## Table of minimum direct gap and ionisation energy for films that contain oxygen

HSEsol calculations in VASP 6.6.1 gave the minimum direct gap and ionisation energy listed here for 12 films that contain oxygen. Before these calculations, the structures had been relaxed with PBE.

| crystal | crystal structure | film | minimum direct gap (eV) | ionisation energy (eV) |
|---|---|---|---|---|
| SiO2(001) | – | 9 Å, O at the surface | 5.228 | 9.424 |
| Al2O3(10-11) | R-3c | 7.9 Å | 5.334 | 8.658 |
| SiGeO4(001) | P2_1/c | 9.4 Å | 4.467 | 8.504 |
| In2O3(10-11) | R-3c | 9.2 Å | 2.149 | 7.822 |
| MgAlGaO4(11-20) | R3m | 4.8 Å | 4.297 | 7.687 |
| ZrGeO4(100) | I-4m2 | 5.8 Å | 4.223 | 7.607 |
| CeO2(111) | fluorite | 6.3 Å | 3.442 | 7.207 |
| MgZnO2(11-20) | R3m | 6.5 Å | 3.659 | 6.838 |
| TiO2(001) | P4_2/mnm | 7.4 Å | 3.073 | 6.724 |
| MgO(110) | rock salt | 13.5 Å | 3.497 | 5.819 |
| Bi2SeO2(101) | I4/mmm | 7.5 Å | 2.576 | 5.381 |
| CuBiSeO(100) | P4/nmm | 7.9 Å | 1.216 | 4.933 |

Of the crystals listed, Al2O3(10-11) had the largest minimum direct gap, 5.334 eV, and CuBiSeO(100) the smallest minimum direct gap, 1.216 eV. A tendency showed between minimum direct gap and ionisation energy: the two mostly rose together. The comparison of MgZnO2(11-20) with In2O3(10-11) ran the other way. With 3.659 eV against 2.149 eV, MgZnO2(11-20) had the larger minimum direct gap, yet its ionisation energy of 6.838 eV was lower than the 7.822 eV of In2O3(10-11).